### Table of maximum zone-centre phonon frequency without LO shift, elastic constant C12 and shear modulus for crystals of space group R-3m

Calculations with rVV10 in the unnamed plane-wave code were carried out for 9 crystals of space group R-3m, and the resulting maximum zone-centre phonon frequency without LO shift, elastic constant C12 and shear modulus are collected in the table.

\begin{tabular}{lrrr}
\hline
crystal & max. phonon at Γ, no LO shift (cm⁻¹) & C12 (GPa) & shear modulus (GPa) \\
\hline
SnI2 & 143.54 & 12.30 & 7 \\
MgSc2Se4 & 341.85 & 29.05 & 9 \\
CdCl2 & 222.30 & 23.05 & 11 \\
CoCl2 & 248.34 & 30.66 & 12 \\
Sc2Te2Se & 252.00 & 20.94 & 21 \\
Bi2Sb2S3 & 232.12 & 30.40 & 22 \\
GeSnSb4Te8 & 156.26 & 18.51 & 22 \\
PbAs2Te2Se2 & 193.99 & 21.70 & 24 \\
C & 1562.81 & 182.03 & 113 \\
\hline
\end{tabular}

Of all entries, C has the highest maximum zone-centre phonon frequency without LO shift, at 1562.81 cm⁻¹, while SnI2 has the lowest maximum zone-centre phonon frequency without LO shift, at 143.54 cm⁻¹. On the whole, maximum zone-centre phonon frequency without LO shift increases along with elastic constant C12: where the elastic constant C12 is higher, the maximum zone-centre phonon frequency without LO shift is usually higher too. A counterexample is given by CdCl2 and Sc2Te2Se. Although CdCl2 has the higher elastic constant C12 (23.05 GPa against 20.94 GPa), a lower maximum zone-centre phonon frequency without LO shift is obtained for it (222.30 cm⁻¹ against 252.00 cm⁻¹).